Below are 11 crystals of two elements. The densities in the table come from PBEsol+D3 calculations run in GPAW 26.7.0. The mean atomic mass is given by the composition, so it does not come out of the calculations.

```
crystal,structure,mean atomic mass (u),density (g/cm³)
Pt3Sn,Cu3Au type,176,18.75
Ti3Sn,Cu3Au type,66,6.50
Ta3Ru,Fm-3m,161,16.75
HfN,zinc blende,96,11.21
Mo3Si,Pm-3n,79,9.32
Al2Pt,antifluorite,83,8.26
NiSi2,fluorite,38,4.94
SiTe2,CdI2 type,94,6.09
TaSi2,P6_422,79,9.32
Ti3Si,Fm-3m,43,4.93
Al3Cu,Cu3Au type,36,4.16
```

The density ranges from 4.16 g/cm³ for Al3Cu up to 18.75 g/cm³ for Pt3Sn. There is a tendency for the density to be higher where the mean atomic mass is higher. SiTe2 has a higher mean atomic mass than Mo3Si (94 u vs. 79 u), yet the density of SiTe2 is lower: 6.09 g/cm³ vs. 9.32 g/cm³. The volume per atom explains why SiTe2 ends up less dense than Mo3Si despite its heavier atoms: 25.73 Å³ versus 14.07 Å³. With density equal to mean atomic mass over volume per atom, the larger volume decides the comparison.